For 18 crystals that contain indium, the table gives the elastic constant C12 and mean nearest-neighbour distance as we calculate them with MACE-MPA-0, using MACE.

```
crystal     structure  C12 (GPa)  mean nearest-neighbour distance (Å)
NaIn2          I4/mmm      14.05                                 3.32
In2AgAuPd2       P3m1      97.53                                 2.82
Ca2NdIn       Heusler      28.74                                 3.44
Sc2GaInO6       P-3m1     182.91                                 2.08
Y2AlInN4        P-4m2     125.39                                 2.14
Al3InO6            R3     153.48                                 1.91
LuInN2         P4/mmm      65.21                                 2.35
GaIn2As2P        P3m1      39.98                                 2.55
GaIn6As7           R3      38.60                                 2.62
GdLuIn2       Heusler      56.69                                 3.25
AlIn4N5          R-3m     139.35                                 2.28
Nb6InSn          Pm-3      81.21                                 2.75
In4CN3          Pm-3m     103.54                                 2.35
GaIn3Au3Sb        R3m      54.22                                 2.84
ScGaInAs3        I4mm      60.15                                 2.67
InAuS2           P3m1      53.55                                 2.48
Nb3InN4         Pm-3m     202.03                                 2.26
AlGaIn2S6          R3      72.38                                 2.47
```

- Nb3InN4 has the highest elastic constant C12 in the table, 202.03 GPa, and NaIn2 has the lowest elastic constant C12, 14.05 GPa.
- The mean nearest-neighbour distance tends to fall as the elastic constant C12 rises: where the elastic constant C12 is higher, the mean nearest-neighbour distance is mostly smaller.
- In2AgAuPd2 and InAuS2 go against this tendency: In2AgAuPd2 has the higher elastic constant C12 (97.53 GPa against 53.55 GPa), yet its mean nearest-neighbour distance is larger, 2.82 Å against 2.48 Å.
- The tendency fails for GdLuIn2 and GaIn6As7 too. Here GdLuIn2 reaches the higher elastic constant C12 (56.69 GPa against 38.60 GPa), and yet the mean nearest-neighbour distance of GdLuIn2 is larger than that of GaIn6As7, at 3.25 Å compared with 2.62 Å.
- Among the crystals that contain nitrogen, 5 in all, the mean elastic constant C12 is 127.10 GPa. For the rest it is 71.81 GPa.